Using r2SCAN in the unnamed plane-wave code, we calculated the change in volume per atom, substitution energy and density of states near the Fermi level of 6 point defects in crystals that contain actinium, and the results are collected in the table below.

| crystal | crystal structure | defect | change in volume (%) | substitution energy (eV) | DOS within 0.4 eV of the Fermi level (states/eV per atom) |
|---|---|---|---|---|---|
| Ac3In | P6_3/mmc | Hf-doped, cell of 24 atoms | −2.341 | 1.5 | 1.1 |
| AcBa3 | P6_3/mmc | Sr-doped, cell of 24 atoms | −0.581 | 0.0 | 1.7 |
| Ac2ZnPb | Heusler | Sr-doped, cell of 32 atoms | −0.117 | −0.1 | 0.8 |
| Ac4LiHgGe2 | R-3m | Mg-doped, cell of 32 atoms | −0.032 | 1.2 | 0.8 |
| AcN | wurtzite | C-doped, cell of 48 atoms | −0.015 | 3.7 | 0.2 |
| AcH2 | fluorite | F-doped, cell of 48 atoms | 0.198 | −4.9 | 0.3 |

Of all the crystals here, F-doped AcH2 has the largest change in volume per atom, at 0.198 %, and Hf-doped Ac3In the smallest change in volume per atom, at −2.341 %. On the whole, crystals with a larger change in volume per atom have a lower density of states near the Fermi level, though the rule is not strict. One pair that breaks the pattern is Sr-doped AcBa3 and Hf-doped Ac3In. Although Sr-doped AcBa3 has a larger change in volume per atom (−0.581 %, compared with −2.341 % for Hf-doped Ac3In), its density of states near the Fermi level is higher (1.7 states/eV per atom, compared with 1.1 states/eV per atom).